Crystals of space group P-3m1 that contain sulfur: volume per atom and maximum atomic spin moment

PBEsol calculations in VASP give the volume per atom and maximum atomic spin moment of the 8 crystals of space group P-3m1 that contain sulfur listed here.

| crystal | volume per atom (Å³) | max. spin moment of an atom (μB) |
|---|---|---|
| Ho2SO2 | 15.8 | 3.826 |
| NaCrS2 | 17.5 | 2.879 |
| Nd2S3 | 23.6 | 2.900 |
| Ba2VSiS6 | 21.1 | 0.998 |
| Nd2TeS2 | 26.8 | 2.943 |
| Pr2SO2 | 17.5 | 1.848 |
| LiFeS2 | 13.8 | 0.902 |
| Ce2SO2 | 17.6 | 0.849 |

The volume per atom is largest for Nd2TeS2 and smallest for LiFeS2, at 26.8 Å³ and 13.8 Å³. No clear link between volume per atom and maximum atomic spin moment appears in these data. NaCrS2 and Ce2SO2 have nearly the same volume per atom, 17.5 Å³ and 17.6 Å³, but clearly different maximum atomic spin moments, 2.879 μB and 0.849 μB.